### Crystals of space group R-3: band gaps

For 11 crystals of space group R-3 I computed the band gaps using LDA as implemented in VASP 6.6.1. The values are collected below. The crystal structures were relaxed beforehand with PBEsol, not with the method used here. I did not calculate the mean atomic mass. It comes from the chemical formula alone.

| crystal | band gap (eV) | mean atomic mass (u) |
|---|---|---|
| CuSnF6 | 0.000 | 37.0 |
| MgSnO3 | 2.730 | 38.2 |
| LiNbCl6 | 1.958 | 39.1 |
| Na2TaNbO6 | 2.276 | 41.6 |
| BaSnF6 | 5.623 | 46.3 |
| WTeO6 | 1.839 | 50.9 |
| In6WO12 | 2.080 | 56.0 |
| TiAlBi2O6 | 0.000 | 58.9 |
| Ba2BiSbO6 | 1.830 | 70.1 |
| Ba2Hf7O16 | 3.915 | 71.2 |
| Ba3Au2 | 0.000 | 161.2 |

The band gap and the mean atomic mass appear unrelated here.

LDA usually gives band gaps below the measured values.